For 12 crystals that contain phosphorus, the formation energy and mean nearest-neighbour distance were calculated with PBE, using GPAW. The results are given in the following table.

```
crystal                formation energy (eV/atom)  mean nearest-neighbour distance (Å)
Sr2Ca2AsPBr2 (I4/mmm)                     -1.4895                               3.0324
CsZr2P2 (I4/mmm)                          -0.8435                               2.8949
CsV2P2 (I4/mmm)                           -0.5391                               2.6422
Ta2Ag2P3Cl3 (Amm2)                        -0.3645                               2.5211
Mn2PCl (R-3m)                             -0.3670                               2.5132
Ta5NbP6 (P-6)                             -0.4015                               2.4483
LaFe2P2 (I4/mmm)                          -0.9813                               2.4009
Fe4BiP (P4mm)                              0.1505                               2.3643
Fe4AsP (P4mm)                             -0.2140                               2.2884
CoCuAs2P2 (P1)                            -0.1255                               2.2798
Al4SbPN2 (P3m1)                           -0.5014                               2.1441
BP2N (Pmm2)                                0.3496                               1.8435
```

On the whole, the mean nearest-neighbour distance decreased as the formation energy increased, so that crystals with a higher formation energy mostly had a smaller mean nearest-neighbour distance. A comparison of Ta2Ag2P3Cl3 and LaFe2P2 gave a contrary result: Ta2Ag2P3Cl3 had a higher formation energy (-0.3645 eV/atom, against -0.9813 eV/atom for LaFe2P2), but its mean nearest-neighbour distance was larger (2.5211 Å, against 2.4009 Å). Of the crystals in the table, BP2N had the highest formation energy, at 0.3496 eV/atom, and Sr2Ca2AsPBr2 the lowest, at -1.4895 eV/atom.